Here are the density and volume per atom of 8 crystals of space group Pmm2, as obtained from MACE-MPA-0 calculations with MACE. The calculations do not produce the mean atomic mass. It is taken from the formula.

```
crystal       density (g/cm³)  volume per atom (Å³)  mean atomic mass (u)
Ba10Al10InSb            4.358                  32.6                 85.44
CsAlTeS                 3.619                  36.7                 79.89
ZnCdSeS                 4.827                  24.8                 72.21
Al3Ir                   7.918                  14.3                 68.29
KNaTaNbO6               5.460                  13.1                 43.19
Zr4TiSn3O16             5.554                  12.8                 42.70
HfSi3O8                 5.903                   9.2                 32.56
Al3B3AsP5               2.933                  16.2                 28.60
```

There is a tendency for the volume per atom to be smaller where the density is higher. Compare Ba10Al10InSb with Al3B3AsP5: at 4.358 g/cm³ against 2.933 g/cm³, the density of Ba10Al10InSb is higher, while its volume per atom of 32.6 Å³ is larger than the 16.2 Å³ of Al3B3AsP5. The larger volume per atom of Ba10Al10InSb would lower its density, but its mean atomic mass is 85.44 u against 28.60 u for Al3B3AsP5. Density is the ratio of the two quantities, and the mass difference outweighs the volume difference. The extremes of the density are Al3Ir at 7.918 g/cm³ and Al3B3AsP5 at 2.933 g/cm³.